## Table of minimum optical phonon frequency, lattice parameter c and volume per atom for crystals of space group Cmcm that contain boron

PET-OMAD-S calculations in UPET give the minimum optical phonon frequency, lattice parameter c and volume per atom of the 6 crystals of space group Cmcm that contain boron listed here. The mean atomic mass is not a calculated result but follows from the formula.

| crystal | mean atomic mass (u) | min. optical phonon at Γ (cm⁻¹) | c (Å) | volume per atom (Å³) |
|---|---|---|---|---|
| VB | 30.88 | 285.12 | 2.9492 | 8.9 |
| VAlB | 29.58 | 246.85 | 3.0103 | 10.7 |
| MoB | 53.38 | 214.91 | 3.0713 | 10.2 |
| NiB | 34.75 | 210.39 | 2.9666 | 7.9 |
| TaB | 95.88 | 161.88 | 3.1465 | 11.1 |
| AlWB | 73.88 | 132.19 | 3.1032 | 11.5 |

Of all entries, VB has the highest minimum optical phonon frequency (285.12 cm⁻¹) and AlWB the lowest (132.19 cm⁻¹). Minimum optical phonon frequency and mean atomic mass tend to move in opposite directions, a higher minimum optical phonon frequency mostly paired with a lower mean atomic mass. Compare VB with VAlB: minimum optical phonon frequency 285.12 cm⁻¹ against 246.85 cm⁻¹, mean atomic mass 30.88 u against 29.58 u. The minimum optical phonon frequency of VB is higher, and still its mean atomic mass is higher.